We begin with a table of 9 crystals of the CsCl type that contain ruthenium and their density of states near the Fermi level and Fermi velocity. The values come from calculations with r2SCAN, carried out in VASP. The mean atomic mass follows from the formula alone, so it is not among the calculated results.

```
crystal  mean atomic mass (u)  DOS within 0.2 eV of the Fermi level (states/eV per atom)  mean Fermi velocity (×10⁵ m/s)
PtRu                    148.1                                                      1.352                            4.24
AlRu                     64.0                                                      0.759                            5.81
CoRu                     80.0                                                      0.758                            4.49
AgRu                    104.5                                                      1.518                            3.62
MnRu                     78.0                                                      0.507                            6.08
IrRu                    146.6                                                      1.146                            5.64
NiRu                     79.9                                                      1.073                            4.65
PdRu                    103.7                                                      1.024                            5.13
RuMo                     98.5                                                      1.174                            4.91
```

If we compare the Fermi velocity with the density of states near the Fermi level, we see a general tendency for a higher Fermi velocity to come with a lower density of states near the Fermi level. IrRu and CoRu are one example that goes against this tendency. IrRu has the higher Fermi velocity (5.64 ×10⁵ m/s against 4.49 ×10⁵ m/s), but its density of states near the Fermi level is higher: 1.146 states/eV per atom against 0.758 states/eV per atom. Of all the crystals listed, MnRu has the highest Fermi velocity, at 6.08 ×10⁵ m/s. The lowest Fermi velocity belongs to AgRu, at 3.62 ×10⁵ m/s. If we replace one element by the one below it in the periodic table, as in NiRu 4.65 ×10⁵ m/s, PdRu 5.13 ×10⁵ m/s, PtRu 4.24 ×10⁵ m/s, the Fermi velocity does not change in one direction only.